## Computed band gap and volume per atom for crystals of space group Cm that contain carbon

Below are 8 crystals of space group Cm that contain carbon with their band gap and volume per atom, calculated with r2SCAN+rVV10 using the unnamed plane-wave code. The mean atomic mass is not a calculated result. It follows from the formula.

```
crystal    band gap (eV)  volume per atom (Å³)  mean atomic mass (u)
NaCNO               5.08                 13.39                    16
AgCNO               2.57                 13.67                    37
CuCNO               2.50                 12.49                    26
HfSiC2              0.98                 12.78                    58
ZrHfSi2C4           0.81                 12.73                    47
ZrSiC2              0.70                 12.86                    36
NbMoSi3C5           0.00                 11.59                    33
Zr8C3N5             0.00                 12.38                    52
```

The 3 crystals that contain oxygen have a mean band gap of 3.38 eV, the rest one of 0.50 eV. On the whole, the band gap and the volume per atom rise together, though not in every case. CuCNO and ZrSiC2 are an exception. CuCNO has a larger band gap than ZrSiC2 (2.50 eV and 0.70 eV), but a smaller volume per atom (12.49 Å³ and 12.86 Å³).